Crystals of three elements, minimum direct gap and effective hole mass from calculation

For 10 crystals of three elements, the minimum direct gap and effective hole mass given below were calculated with r2SCAN using VASP. The calculations use structures relaxed earlier with rev-vdW-DF2. The mean atomic mass is not a calculated result but follows from the chemical formula.

\begin{tabular}{lrrrr}
\hline
crystal & structure & minimum direct gap (eV) & hole mass (mₑ) & mean atomic mass (u) \\
\hline
SrSnO2 & P2\_1/m & 2.07 & 3.077 & 59.6 \\
SnPbO2 & Cm & 1.81 & 1.480 & 89.5 \\
MgSn5O6 & P4mm & 1.74 & 1.214 & 59.5 \\
MgPbO2 & P4/nmm & 2.26 & 1.093 & 65.9 \\
ZrSn2S6 & P-3m1 & 1.83 & 0.894 & 57.9 \\
GaSBr & Pmmn & 1.78 & 0.693 & 60.6 \\
HfPtS4 & P2/m & 1.15 & 0.601 & 83.6 \\
ZrTi2S6 & P-3m1 & 0.59 & 0.562 & 42.1 \\
Sc4CdTe7 & P-3m1 & 1.41 & 0.290 & 98.8 \\
Sn2SeS & Pmn2\_1 & 1.07 & 0.247 & 87.1 \\
\hline
\end{tabular}

- Sn2SeS has the smallest effective hole mass (0.247 mₑ), and SrSnO2 the largest (3.077 mₑ).
- The effective hole mass broadly follows the minimum direct gap: crystals whose minimum direct gap is larger mostly have a larger effective hole mass.
- Although the minimum direct gap of MgPbO2 is larger than that of SnPbO2 (2.26 eV against 1.81 eV), its effective hole mass is smaller (1.093 mₑ against 1.480 mₑ).
- Averaged over the 4 crystals that contain oxygen, the effective hole mass is 1.716 mₑ, compared with 0.548 mₑ for the rest.